The table below lists electron affinity, ionisation energy and band gap for 9 films that contain aluminium. These are calculated values, obtained with optB88-vdW using SIESTA 5.4.2. All structures used here come from an earlier relaxation with PBE.

```
crystal            crystal structure    film  electron affinity (eV)  ionisation energy (eV)  band gap (eV)
Al2Ga3P5(11-20)                  R3m   5.8 Å                    5.03                   5.625           0.59
Al5Sb2P3(11-20)                  R3m   4.1 Å                    3.60                   5.555           1.96
Al2GaP3(010)                      Cc   5.8 Å                    5.08                   5.538           0.46
AlGaInP3(010)                   Imm2   8.0 Å                    4.14                   5.450           1.31
AlGa2SbAs2(11-20)               P3m1   4.2 Å                    3.66                   5.215           1.55
AlGa2As3(010)                   Imm2  12.2 Å                    4.12                   5.214           1.09
AlCuO2(11-20)               P6_3/mmc   7.2 Å                    3.49                   5.103           1.61
ScAlGaN3(010)                   Imm2   6.6 Å                    2.75                   4.683           1.93
AlGa2As2N(010)                  Imm2   3.8 Å                    3.73                   4.582           0.85
```

In most cases, a crystal whose electron affinity is larger has a band gap that is smaller. An example that does not fit is AlGaInP3(010) against AlGa2As2N(010): 4.14 eV against 3.73 eV in electron affinity, but 1.31 eV against 0.85 eV in band gap, so the band gap of AlGaInP3(010) is larger. The mean electron affinity is 4.46 eV for the 4 crystals that contain phosphorus and 3.55 eV for all the others. Compare AlGa2SbAs2(11-20) with AlGa2As2N(010): the electron affinity is 3.66 eV versus 3.73 eV, nearly equal, but the band gap is 1.55 eV versus 0.85 eV.